### Results for crystals of two elements: Fermi velocity and density of states near the Fermi level

This table covers 14 crystals of two elements. For each of them it gives the Fermi velocity and density of states near the Fermi level. The values come from LAK calculations run in VASP. The crystal structures had been relaxed with PBEsol before these calculations.

| crystal | mean Fermi velocity (×10⁵ m/s) | DOS within 0.2 eV of the Fermi level (states/eV per atom) |
|---|---|---|
| Ag3Sn (Fm-3m) | 12.694 | 0.2 |
| ZrN (rock salt) | 10.725 | 0.3 |
| TaB2 (P6/mmm) | 9.084 | 0.3 |
| ZrP2 (P6/mmm) | 7.708 | 0.5 |
| MoC (WC type) | 5.967 | 0.2 |
| TiRu (R-3m) | 5.569 | 0.7 |
| Al3Rh (P-6m2) | 5.433 | 0.5 |
| MnGa (P4/mmm) | 5.284 | 0.5 |
| MnNi2 (I4/mmm) | 5.006 | 0.5 |
| NiW (R-3m) | 4.507 | 1.0 |
| AlW (Cmcm) | 4.154 | 0.5 |
| FeNi3 (R-3m) | 3.993 | 0.8 |
| AgMo3 (P4/mmm) | 3.704 | 0.9 |
| AlNi3 (P-6m2) | 3.325 | 0.8 |

The Fermi velocity ranges from 3.325 ×10⁵ m/s for AlNi3 to 12.694 ×10⁵ m/s for Ag3Sn. In most pairs of crystals, the one with the higher Fermi velocity has the lower density of states near the Fermi level. TiRu does not fit this pattern when set beside MnNi2. Its Fermi velocity is higher, 5.569 ×10⁵ m/s against 5.006 ×10⁵ m/s. Its density of states near the Fermi level is higher, 0.7 states/eV per atom against 0.5 states/eV per atom. Taken together, the 4 crystals that contain nickel average 4.208 ×10⁵ m/s in Fermi velocity. The remaining crystals average 7.032 ×10⁵ m/s.